A table of crystals of space group P-4m2 with their lattice parameter c and volume per atom

Using VASP 6.6.1 with AM05+U, the lattice parameter c and volume per atom were calculated for each of 7 crystals of space group P-4m2, and the table records the results.

| crystal | c (Å) | volume per atom (Å³) |
|---|---|---|
| Ni2AsBr | 6.49 | 17.59 |
| Gd2O3 | 5.59 | 16.21 |
| MgMnS2 | 5.67 | 22.63 |
| MgMnTe2 | 6.44 | 33.31 |
| In2O3 | 5.20 | 14.18 |
| MgMnSe2 | 5.95 | 26.28 |
| Al2O3 | 4.73 | 10.25 |

At one end of the range stood MgMnTe2, with a volume per atom of 33.31 Å³, the largest volume per atom in the table. At the other end stood Al2O3, with 10.25 Å³. As a rule, though not without exceptions, the crystals with the larger lattice parameter c were also those with the larger volume per atom. Comparing Ni2AsBr with MgMnSe2 gave a counterexample. The lattice parameter c of Ni2AsBr, 6.49 Å, was larger than that of MgMnSe2, 5.95 Å, whereas its volume per atom, 17.59 Å³, was smaller than the 26.28 Å³ found for MgMnSe2. The values MgMnS2 22.63 Å³, MgMnSe2 26.28 Å³, MgMnTe2 33.31 Å³ showed the volume per atom rising at each step as one element was taken further down its group. Averaged over the 3 crystals that contain magnesium, the volume per atom was 27.41 Å³. The remaining crystals averaged 14.56 Å³.